The table lists the maximum zone-centre phonon frequency without LO shift and density of 11 crystals of space group P3m1, calculated with r2SCAN in the unnamed plane-wave code. The mean atomic mass is not a result of the calculations but follows from the formula.

```
crystal	mean atomic mass (u)	max. phonon at Γ, no LO shift (cm⁻¹)	density (g/cm³)
MoSi3C4	28.5	844.18	4.3
Si11Ge	31.8	508.84	2.6
WSi3C4	39.5	843.21	6.0
LaScO3	46.4	582.94	5.5
Si7Ge5	46.6	491.12	3.7
Ga6SbAs3P2	68.9	366.53	5.0
Ge9Sn4C3	72.8	625.56	5.7
Cd4Se3S	89.8	273.33	5.3
Cu2AgIr	106.8	240.13	12.9
Hg6SeS5	120.2	279.03	7.5
Cd2Hg2Te3Se	136.0	164.42	6.7
```

Among these crystals, the maximum zone-centre phonon frequency without LO shift is highest for MoSi3C4 (844.18 cm⁻¹) and lowest for Cd2Hg2Te3Se (164.42 cm⁻¹). Most crystals with a higher maximum zone-centre phonon frequency without LO shift show a lower mean atomic mass. Ge9Sn4C3 has a higher maximum zone-centre phonon frequency without LO shift than Si11Ge, 625.56 cm⁻¹ against 508.84 cm⁻¹. Its mean atomic mass is nevertheless higher, 72.8 u against 31.8 u. The mean maximum zone-centre phonon frequency without LO shift is 770.98 cm⁻¹ for the 3 crystals that contain carbon and 363.29 cm⁻¹ for the others.